The following table gives calculated effective electron mass and effective hole mass for 10 crystals of three elements. The calculations used optB86b-vdW and were carried out in VASP. Structural relaxation was done separately, with PBEsol, ahead of the calculations reported here.

| crystal | structure | electron mass (mₑ) | hole mass (mₑ) |
|---|---|---|---|
| VGaC2 | R3m | 0.6 | 0.8 |
| YGaN2 | R-3m | 0.4 | 0.7 |
| Mg2SnS3 | Immm | 0.4 | 0.2 |
| Li9P2N | R-3m | 0.4 | 1.0 |
| AlGaO3 | Cm | 0.3 | 3.8 |
| Sn9Pb3O16 | C222 | 0.3 | 0.9 |
| Cs4PCl | P-6m2 | 0.3 | 1.7 |
| Lu3InN4 | I4/mmm | 0.2 | 0.3 |
| SiSn3O8 | Pmm2 | 0.2 | 1.7 |
| Zn2TeS | P-4m2 | 0.1 | 0.2 |

The effective hole mass and the effective electron mass of these crystals do not follow each other in any clear way. The 3 crystals that contain oxygen have a mean effective hole mass of 2.1 mₑ. The others average 0.7 mₑ.